### Crystals that contain oxygen and their transverse speed of sound, elastic constant C44 and Poisson's ratio

The following table collects calculated values of the transverse speed of sound, elastic constant C44 and Poisson's ratio for 14 crystals that contain oxygen. Each value was obtained with MACE-MPA-0, as implemented in MACE.

| crystal | structure | transverse speed of sound (km/s) | C44 (GPa) | Poisson's ratio |
|---|---|---|---|---|
| MgHgO2 | P3m1 | 1.66 | 9.6 | 0.39 |
| InCuO2 | P6_3/mmc | 2.30 | 16.3 | 0.37 |
| KBa2BrO6 | Fm-3m | 2.62 | 25.5 | 0.28 |
| ZrSiO4 | F-43m | 2.72 | 20.4 | 0.43 |
| LaSmCuO4 | I4mm | 2.82 | 36.1 | 0.31 |
| La2ScTiO6 | Fm-3m | 2.91 | 30.6 | 0.37 |
| Li2Ta2CdO7 | I4/mmm | 3.11 | 57.3 | 0.27 |
| Ba2TaInO6 | P4/mmm | 3.28 | 72.3 | 0.25 |
| BaSrNb2O6 | Fm-3m | 3.47 | 54.8 | 0.31 |
| TiMn2SnO6 | R3 | 3.52 | 60.8 | 0.33 |
| AlGa2InO6 | P-3m1 | 3.53 | 99.0 | 0.32 |
| Ba4Zr5PbO15 | P4/mmm | 3.60 | 70.5 | 0.27 |
| LuAl2BiO6 | P4/mmm | 3.70 | 128.9 | 0.25 |
| Sc6Al2O | Fm-3m | 3.72 | 59.4 | 0.24 |

The Poisson's ratio ranges from 0.24 for Sc6Al2O to 0.43 for ZrSiO4. Where the elastic constant C44 is higher, the Poisson's ratio is mostly lower. AlGa2InO6 and Li2Ta2CdO7 run against this tendency. AlGa2InO6 has the higher elastic constant C44 (99.0 GPa against 57.3 GPa), yet its Poisson's ratio is higher (0.32 against 0.27). TiMn2SnO6 and KBa2BrO6 likewise do not follow the tendency. With 60.8 GPa, TiMn2SnO6 has a higher elastic constant C44 than KBa2BrO6, which reaches 25.5 GPa. The Poisson's ratio of TiMn2SnO6 is nonetheless higher, at 0.33 against 0.28. Averaged over the 3 crystals that contain aluminium, the Poisson's ratio is 0.27. The remaining crystals average 0.33. Such calculations do not establish that the crystals can be made. Some of them have been described only on paper.